For each of 6 films that contain arsenic, we calculated the electron affinity, ionisation energy and minimum direct gap with r2SCAN+D3(BJ), using the unnamed plane-wave code, and the results are collected in the table below. Keep in mind that a different method, PBEsol, was used to relax the crystal structures before these calculations were done.

| crystal | crystal structure | film | electron affinity (eV) | ionisation energy (eV) | minimum direct gap (eV) |
|---|---|---|---|---|---|
| Ga2In3As2P3(11-20) | R3m | 6.1 Å | 4.66 | 5.3 | 0.890 |
| AlIn4As3P2(100) | I-4m2 | 6.3 Å | 4.64 | 5.2 | 1.135 |
| Ga3In2As5(11-20) | R3m | 8.2 Å | 3.87 | 5.2 | 1.434 |
| AlGaIn2As3P(010) | Cm | 10.3 Å | 4.17 | 5.3 | 1.476 |
| AlIn2Sb2As(100) | Imm2 | 4.4 Å | 3.67 | 5.2 | 1.556 |
| AlGa2In3As3P3(010) | Cm | 12.2 Å | 3.97 | 5.3 | 1.558 |

The minimum direct gap is largest for AlGa2In3As3P3(010) (1.558 eV) and smallest for Ga2In3As2P3(11-20) (0.890 eV). The electron affinity runs against the minimum direct gap here. In most pairs of crystals, the one with the larger minimum direct gap has the smaller electron affinity. Not every pair follows this pattern. Compare AlGaIn2As3P(010) and Ga3In2As5(11-20): AlGaIn2As3P(010) has the larger minimum direct gap, 1.476 eV to 1.434 eV, and still its electron affinity, 4.17 eV, is larger than the 3.87 eV of Ga3In2As5(11-20).